# Calculated band gaps of crystals with the wurtzite structure

We calculated the band gaps of 8 crystals with the wurtzite structure. The method was PBE, and the program was FLEUR. The mean atomic mass is not a calculated result. It follows from the formula.

| crystal | mean atomic mass (u) | band gap (eV) |
|---|---|---|
| GeSn | 95.7 | 0.00 |
| VN | 32.5 | 0.00 |
| SnC | 65.4 | 0.80 |
| BSb | 66.3 | 0.83 |
| AlAs | 51.0 | 1.68 |
| BeSe | 44.0 | 3.32 |
| BeS | 20.5 | 3.71 |
| BeO | 12.5 | 7.44 |

The band gap and the mean atomic mass tend to move in opposite ways. A larger band gap usually comes with a lower mean atomic mass. Compare BSb and VN: band gap 0.83 eV and 0.00 eV, mean atomic mass 66.3 u and 32.5 u. Here the crystal with the larger band gap has the higher mean atomic mass, against the trend.